# Crystals of space group Pmm2 compared by mean nearest-neighbour distance, formation energy and density of states near the Fermi level

The following 9 crystals of space group Pmm2 were calculated with PBEsol, using CP2K. For each crystal the table shows the mean nearest-neighbour distance, formation energy and density of states near the Fermi level.

\begin{tabular}{lrrr}
\hline
crystal & mean nearest-neighbour distance (Å) & formation energy (eV/atom) & DOS within 0.2 eV of the Fermi level (states/eV per atom) \\
\hline
PtRuW2 & 2.72 & -0.143 & 0.747 \\
Ru2AsSe & 2.49 & 0.158 & 0.645 \\
CuPtMo2 & 2.67 & -0.066 & 0.577 \\
Ru2AsS & 2.40 & -0.009 & 0.550 \\
Ru2AsTe & 2.53 & 0.135 & 0.534 \\
CuPtW2 & 2.68 & 0.016 & 0.506 \\
Ta2ReMoP4 & 2.46 & -0.710 & 0.484 \\
GaInSbN & 2.22 & 0.073 & 0.298 \\
TaCrCN & 2.09 & -0.613 & 0.198 \\
\hline
\end{tabular}

- The density of states near the Fermi level ranges from 0.198 states/eV per atom for TaCrCN to 0.747 states/eV per atom for PtRuW2.
- The density of states near the Fermi level and the mean nearest-neighbour distance tend to go together in this table: a higher density of states near the Fermi level usually comes with a larger mean nearest-neighbour distance.
- Compare Ru2AsSe with CuPtW2. Although Ru2AsSe has the higher density of states near the Fermi level (0.645 states/eV per atom versus 0.506 states/eV per atom), its mean nearest-neighbour distance of 2.49 Å is smaller than the 2.68 Å of CuPtW2.
- If we separate out the 4 crystals that contain ruthenium, their mean density of states near the Fermi level comes to 0.619 states/eV per atom, against 0.413 states/eV per atom for the rest.

These results do not establish that every crystal listed can be made. Some exist only as computed structures.